We use VASP with r2SCAN to calculate the work function and density of states near the Fermi level of 12 films that contain yttrium. The table shows the results. The crystal structures come from an earlier relaxation with PBEsol.

```json
[
  {"crystal": "Ac3Y2(110)", "crystal structure": "–", "film": "10 Å, Y at the surface", "work function (eV)": 3.143, "DOS within 0.2 eV of the Fermi level (states/eV per atom)": 1.610},
  {"crystal": "Cs5Rb2Y7(10-10)", "crystal structure": "–", "film": "8 Å, Rb at the surface", "work function (eV)": 2.304, "DOS within 0.2 eV of the Fermi level (states/eV per atom)": 1.552},
  {"crystal": "YTiGe(100)", "crystal structure": "P4/nmm", "film": "8.0 Å", "work function (eV)": 3.578, "DOS within 0.2 eV of the Fermi level (states/eV per atom)": 1.241},
  {"crystal": "YTaSi2(010)", "crystal structure": "Pmc2_1", "film": "5.3 Å", "work function (eV)": 3.410, "DOS within 0.2 eV of the Fermi level (states/eV per atom)": 0.769},
  {"crystal": "LaYMg2Ag4(110)", "crystal structure": "–", "film": "10 Å, Y at the surface", "work function (eV)": 3.209, "DOS within 0.2 eV of the Fermi level (states/eV per atom)": 0.721},
  {"crystal": "Y5AuTe4(001)", "crystal structure": "–", "film": "9 Å, Y at the surface", "work function (eV)": 3.108, "DOS within 0.2 eV of the Fermi level (states/eV per atom)": 0.667},
  {"crystal": "YPt(010)", "crystal structure": "Pnma", "film": "9.0 Å", "work function (eV)": 3.529, "DOS within 0.2 eV of the Fermi level (states/eV per atom)": 0.564},
  {"crystal": "YNi2Si2(100)", "crystal structure": "I4/mmm", "film": "5.9 Å", "work function (eV)": 4.179, "DOS within 0.2 eV of the Fermi level (states/eV per atom)": 0.558},
  {"crystal": "Y2HfB6(11-20)", "crystal structure": "–", "film": "10 Å, Hf at the surface", "work function (eV)": 4.256, "DOS within 0.2 eV of the Fermi level (states/eV per atom)": 0.520},
  {"crystal": "YNiSi3(100)", "crystal structure": "Cmmm", "film": "5.8 Å", "work function (eV)": 4.380, "DOS within 0.2 eV of the Fermi level (states/eV per atom)": 0.404},
  {"crystal": "YB2C2(101)", "crystal structure": "P4/mbm", "film": "5.8 Å", "work function (eV)": 3.424, "DOS within 0.2 eV of the Fermi level (states/eV per atom)": 0.303},
  {"crystal": "YB12(001)", "crystal structure": "Fm-3m", "film": "7.5 Å", "work function (eV)": 5.298, "DOS within 0.2 eV of the Fermi level (states/eV per atom)": 0.289}
]
```

Ac3Y2(110) has the highest density of states near the Fermi level in the table (1.610 states/eV per atom), and YB12(001) has the lowest density of states near the Fermi level (0.289 states/eV per atom). The density of states near the Fermi level and the work function mostly move in opposite directions: a higher density of states near the Fermi level usually comes with a smaller work function. The trend breaks for YTiGe(100) and Y5AuTe4(001). Although the density of states near the Fermi level of YTiGe(100) is higher (1.241 states/eV per atom, compared with 0.667 states/eV per atom for Y5AuTe4(001)), the work function of YTiGe(100) is larger (3.578 eV, compared with 3.108 eV). We find a further exception in YNi2Si2(100) and YB2C2(101). Although YNi2Si2(100) has the higher density of states near the Fermi level (0.558 states/eV per atom for YNi2Si2(100), 0.303 states/eV per atom for YB2C2(101)), its work function of 4.179 eV is larger than the 3.424 eV of YB2C2(101). Averaged over the 3 crystals that contain boron, the density of states near the Fermi level is 0.371 states/eV per atom. For the remaining crystals, the mean is 0.898 states/eV per atom.